Distance to the site's neighbours and change in volume per atom across point defects in crystals that contain antimony

The table below has 12 point defects in crystals that contain antimony in it. The columns are distance to the site's neighbours and change in volume per atom. None of it is measured. It all comes from r2SCAN runs in VASP.

| crystal | crystal structure | defect | mean distance to neighbours (Å) | change in volume (%) |
|---|---|---|---|---|
| In3SbAsP | Pm | Si-doped, cell of 24 atoms | 2.562 | -0.626 |
| Al3Ga3SbAs5 | P3m1 | 16.7% Si | 2.514 | -0.004 |
| Ga4Sb3P | P-43m | 16.7% Se | 2.610 | -0.839 |
| InSb | wurtzite | 12.5% Cd | 2.804 | -0.651 |
| In4SbAsP2 | R3m | 6.25% Sn | 2.698 | 0.879 |
| Ga6Sb5As | Cm | Si-doped, cell of 36 atoms | 2.639 | 0.298 |
| AlInSbAs | P3m1 | 16.7% Sn | 2.703 | 2.052 |
| GaCdSbSe | R3m | 25% Ag | 2.654 | -1.401 |
| CoSb3 | Im-3 | 25% Ru | 2.604 | 2.340 |
| In4Sb3As | Amm2 | 12.5% Cd | 2.752 | -0.820 |
| AlGa2InSb4 | Pmm2 | 6.25% Ge | 2.556 | -1.407 |
| AlGa5Sb6 | P3m1 | Te-doped, cell of 36 atoms | 2.765 | 1.333 |

Which crystal has the largest distance to the site's neighbours? That's InSb with 12.5% Cd, at 2.804 Å. The smallest belongs to Al3Ga3SbAs5 with 16.7% Si, at 2.514 Å. What about the change in volume per atom and the distance to the site's neighbours? In this table I don't see a clear link between them.